Here we consider 11 point defects in crystals that contain oxygen and report their change in volume per atom and distance to the site's neighbours, which were calculated at the LDA level with the unnamed code.

```
crystal     crystal structure                      defect  change in volume (%)  mean distance to neighbours (Å)
LiNbO2               P6_3/mmc   P-doped, cell of 32 atoms                  5.36                            2.294
Zn5CdO6                  P3m1                      20% Mg                  0.25                            1.953
MnMoO4                   P2/c  Ta-doped, cell of 24 atoms                  1.01                            1.975
BaSrNb2O6               Fm-3m  Fe-doped, cell of 30 atoms                 -0.95                            2.033
TaNb2VO10                Amm2                      25% Ti                  0.77                            1.874
Sr2TaAlO6               Fm-3m                     8.33% S                  8.34                            2.337
ScAlGaInO6                 R3  Cd-doped, cell of 40 atoms                  3.01                            2.179
Li2NbBiO6                 R-3                    14.3% Sn                 -0.36                            2.049
Ta3NbO10                   Pm                        5% F                  0.73                            2.049
Sr3CdIrO6                R-3c  Fe-doped, cell of 44 atoms                 -1.15                            1.892
Cu2SeO                     C2  Sb-doped, cell of 32 atoms                  1.26                            2.543
```

Of all entries, Sr2TaAlO6 with 8.33% S shows the largest change in volume per atom and Fe-doped Sr3CdIrO6 the smallest. In most cases, a crystal with a larger change in volume per atom than another also has a larger distance to the site's neighbours. Among the departures from this tendency is TaNb2VO10 with 25% Ti. Its change in volume per atom of 0.77 % exceeds the -0.95 % of Fe-doped BaSrNb2O6, whereas its distance to the site's neighbours (1.874 Å) is smaller than the 2.033 Å found for Fe-doped BaSrNb2O6. Ta-doped MnMoO4 and Li2NbBiO6 with 14.3% Sn form one more exception. The change in volume per atom is larger for Ta-doped MnMoO4 (1.01 %) than for Li2NbBiO6 with 14.3% Sn (-0.36 %), whereas the distance to the site's neighbours of Ta-doped MnMoO4 is smaller, with 1.975 Å against 2.049 Å for Li2NbBiO6 with 14.3% Sn.